Results for films that contain aluminium, electron affinity, ionisation energy and band gap

With PBE+D3 in GPAW 26.7.0, the electron affinity, ionisation energy and band gap were calculated for 12 films that contain aluminium. The results are listed in the table. A separate method, PBE, was used earlier to relax the structures.

```
crystal,crystal structure,film,electron affinity (eV),ionisation energy (eV),band gap (eV)
AlH3(11-20),R-3c,9.0 Å,4.63,6.599,1.970
Al6As5P(010),Cm,18.1 Å,4.37,5.365,0.994
AlGaSbAs(11-20),P3m1,6.3 Å,4.33,4.922,0.596
AlGaSbP(11-20),R3m,8.3 Å,4.06,5.019,0.961
Al2PN(11-20),P3m1,5.2 Å,3.97,5.387,1.421
AlInSbP(11-20),P3m1,4.3 Å,3.54,5.101,1.558
Al2SbAs(11-20),R3m,4.2 Å,3.47,5.211,1.744
AlGaO3(0001),R-3,8.9 Å,3.17,6.619,3.451
AlB3N4(11-20),P3m1,6.8 Å,3.11,5.364,2.250
Al5GaN6(10-10),P31m,14.1 Å,2.94,5.856,2.918
AlN(10-10),P6_3/mmc,14.3 Å,2.85,4.579,1.733
Al2O3(0001),R-3c,13.1 Å,1.75,6.510,4.757
```

The ionisation energy and the band gap tend to rise together. A higher ionisation energy is mostly found with a larger band gap. One exception is Al6As5P(010) compared with AlN(10-10): Al6As5P(010) has the higher ionisation energy of the two (5.365 eV against 4.579 eV), yet its band gap is smaller (0.994 eV against 1.733 eV). A further exception is given by Al2PN(11-20) and Al2SbAs(11-20). The ionisation energy of Al2PN(11-20) is higher, 5.387 eV compared with 5.211 eV. Its band gap, however, is smaller: 1.421 eV for Al2PN(11-20), 1.744 eV for Al2SbAs(11-20).